## Computed longitudinal speed of sound and elastic constant C44 across crystals of four elements

We report the longitudinal speed of sound and elastic constant C44 of 12 crystals of four elements. The values were obtained from PBE+D3(BJ) calculations in SIESTA 5.4.2.

```
crystal,structure,longitudinal speed of sound (km/s),C44 (GPa)
KAgSnF6,F-43m,3.56,1.9
KAgGeF6,F-43m,3.87,5.1
Cs2CdCl2F2,I4/mmm,3.15,5.4
KAgSiF6,F-43m,4.47,8.8
ZnHgTeSe,P3m1,3.25,11.6
ZnCdHgSe3,P3m1,3.39,11.6
K2MgH2F2,I4/mmm,5.49,15.6
MgZn3Te2S2,P3m1,4.24,16.7
Sr2InSbO6,P4/mmm,5.81,27.6
BaLiTeF,P4/nmm,3.90,34.2
Ba2InSbO6,P4/mmm,5.75,66.0
AlGaIn2O6,P-6m2,6.75,93.0
```

In most cases, the crystals with the higher longitudinal speed of sound also have the higher elastic constant C44. A departure from this pattern appears for KAgGeF6 and ZnHgTeSe. The longitudinal speed of sound is higher for KAgGeF6 (3.87 km/s) than for ZnHgTeSe (3.25 km/s), yet the elastic constant C44 is lower for KAgGeF6 (5.1 GPa) than for ZnHgTeSe (11.6 GPa).

A further exception is found for K2MgH2F2 relative to BaLiTeF. Its longitudinal speed of sound of 5.49 km/s is higher than the value of 3.90 km/s for BaLiTeF. Its elastic constant C44, however, is lower, at 15.6 GPa compared with 34.2 GPa. Of all crystals listed, AlGaIn2O6 has the highest elastic constant C44 (93.0 GPa), while KAgSnF6 has the lowest elastic constant C44 (1.9 GPa). Despite a similar longitudinal speed of sound, 5.81 km/s for Sr2InSbO6 and 5.75 km/s for Ba2InSbO6, the two crystals differ clearly in elastic constant C44: 27.6 GPa against 66.0 GPa.